Calculated band gap, density of states near the Fermi level and formation energy for crystals that contain iodine

We ran PBE+D3(BJ) calculations in Quantum ESPRESSO for 7 crystals that contain iodine. The table shows the resulting band gap, density of states near the Fermi level and formation energy. The mean atomic mass is not a calculated result. It follows from the formula.

```
crystal            band gap (eV)  DOS within 0.2 eV of the Fermi level (states/eV per atom)  mean atomic mass (u)  formation energy (eV/atom)
La2TeI2 (R-3m)               0.0                                                      0.473                   132                       -1.70
GePbI6 (P312)                0.0                                                      0.802                   130                       -0.61
SnSb2P2I2 (R3m)              0.0                                                      0.557                    97                       -0.05
InAuAsI (P3m1)               0.0                                                      0.537                   128                       -0.03
BiI (rock salt)              0.0                                                      0.835                   168                        0.02
BiI (P6_3/mmc)               0.0                                                      1.034                   168                        0.27
BiI (zinc blende)            0.0                                                      1.213                   168                        0.43
```

As a rule, a higher formation energy comes with a higher density of states near the Fermi level. There may be exceptions. Compare InAuAsI (formation energy -0.03 eV/atom, density of states near the Fermi level 0.537 states/eV per atom) with GePbI6 (formation energy -0.61 eV/atom, density of states near the Fermi level 0.802 states/eV per atom). InAuAsI has the higher formation energy, yet the lower density of states near the Fermi level. With PBE+D3(BJ), calculated band gaps usually fall below measured ones.